Each row gives one of 12 films with (11-20) faces. The columns hold the mean nearest-neighbour distance and surface energy, as calculated with PET-OMat-S in UPET.

```
crystal           crystal structure    film  mean nearest-neighbour distance (Å)  surface energy (J/m²)
SrGe2(11-20)              CdI2 type  10.3 Å                                2.788                  0.639
AlIn4Sb5(11-20)                 R3m   4.6 Å                                2.780                  0.317
Mg4SiGe(11-20)                 R-3m   6.8 Å                                2.721                  0.790
In3NiPd(11-20)                 P3m1   4.4 Å                                2.704                  0.760
AlInSbAs(11-20)                 R3m   8.8 Å                                2.570                  0.485
Si2Ge3Pb(11-20)                P3m1   6.2 Å                                2.472                  0.568
AlNi(11-20)                    R-3m   9.5 Å                                2.458                  1.617
AlGa2SbP2(11-20)               P3m1   6.0 Å                                2.417                  0.591
Pt2Si3(11-20)              P6_3/mmc   3.9 Å                                2.388                  1.080
Cu2AsCl(11-20)                 P3m1   5.0 Å                                2.321                  0.159
CuCl(11-20)                wurtzite   9.3 Å                                2.252                 -0.003
BP(11-20)                  wurtzite  14.4 Å                                1.938                  1.695
```

Of all entries, BP(11-20) shows the highest surface energy (1.695 J/m²). The lowest surface energy belongs to CuCl(11-20) (-0.003 J/m²). These data show no clear trend of surface energy with mean nearest-neighbour distance.